Lattice parameter a, formation energy and density across crystals of space group Pmm2 that contain platinum

We calculate the lattice parameter a, formation energy and density of 17 crystals of space group Pmm2 that contain platinum with PBE in the unnamed plane-wave code and collect the values in the table below. We obtain the mean atomic mass from the formula, not from the calculations. With PBE, volumes usually turn out slightly larger than measured, so the densities fall slightly short.

| crystal | a (Å) | formation energy (eV/atom) | mean atomic mass (u) | density (g/cm³) |
|---|---|---|---|---|
| Pt2SiGe | 2.75 | -0.372 | 122.7 | 11.721 |
| MnFe2Ni7Pt2 | 3.64 | -0.158 | 80.6 | 11.037 |
| NiCuAuPt | 2.80 | -0.038 | 128.6 | 15.044 |
| ZnCd2Pt | 3.04 | -0.179 | 121.3 | 11.259 |
| Co2PtRuSi8 | 3.84 | -0.412 | 53.2 | 6.203 |
| MnFeNiPt | 2.73 | -0.144 | 91.1 | 11.465 |
| PtIr2RuSi8 | 3.99 | -0.440 | 75.4 | 7.992 |
| PtRu11 | 2.73 | 0.004 | 108.9 | 12.998 |
| MnCuAuPt | 2.92 | -0.201 | 127.6 | 14.133 |
| FeCuAuPt | 2.80 | -0.077 | 127.9 | 14.595 |
| Zn2Cd4PdPt | 3.05 | -0.197 | 110.2 | 10.228 |
| Pt3Ru5 | 2.75 | 0.054 | 136.3 | 15.639 |
| CuAuPtRu | 2.77 | 0.144 | 139.2 | 15.416 |
| Pd2PtRuSi8 | 4.07 | -0.319 | 61.1 | 6.368 |
| MnNi2Pt | 3.68 | -0.216 | 91.9 | 12.006 |
| MnCo2Pt | 2.70 | -0.041 | 92.0 | 11.954 |
| CoCuAuPt | 2.79 | 0.005 | 128.6 | 14.938 |

The table shows a tendency for the formation energy to decrease as the lattice parameter a increases. MnFe2Ni7Pt2 breaks the pattern relative to Pt2SiGe. Its lattice parameter a is larger (3.64 Å against 2.75 Å), and still its formation energy is higher (-0.158 eV/atom against -0.372 eV/atom).

CuAuPtRu and MnCo2Pt form one more exception. CuAuPtRu has the larger lattice parameter a, 2.77 Å against 2.70 Å, but the formation energy of CuAuPtRu, at 0.144 eV/atom, is higher than the -0.041 eV/atom we find for MnCo2Pt. Compare Pt2SiGe and NiCuAuPt: similar lattice parameters a (2.75 Å, 2.80 Å), clearly different formation energies (-0.372 eV/atom, -0.038 eV/atom).